This table lists the c-axis Drude plasma energy and volume per atom of 12 crystals of space group P4/nmm, calculated with PBEsol in VASP.

| crystal | c-axis Drude plasma energy (eV) | volume per atom (Å³) |
|---|---|---|
| Cu2Sn | 7.465 | 15.44 |
| PdPt | 7.290 | 14.75 |
| PtRu | 5.872 | 14.16 |
| NiPdPb | 4.460 | 16.88 |
| Nb2Pd | 4.087 | 16.56 |
| LaRuSi | 4.032 | 20.77 |
| TaRh | 3.892 | 15.77 |
| LaRuC | 3.609 | 18.80 |
| TiVSi | 2.776 | 13.99 |
| NbRuN | 2.717 | 12.40 |
| TaRuN | 2.441 | 11.79 |
| MoSbN | 0.468 | 16.62 |

Values of the c-axis Drude plasma energy lie between 0.468 eV, for MoSbN, and 7.465 eV, for Cu2Sn. The volume per atom does not follow the c-axis Drude plasma energy in any evident way within this set. Averaged over the 3 crystals that contain nitrogen, the c-axis Drude plasma energy is 1.875 eV, while the remaining crystals average 4.831 eV.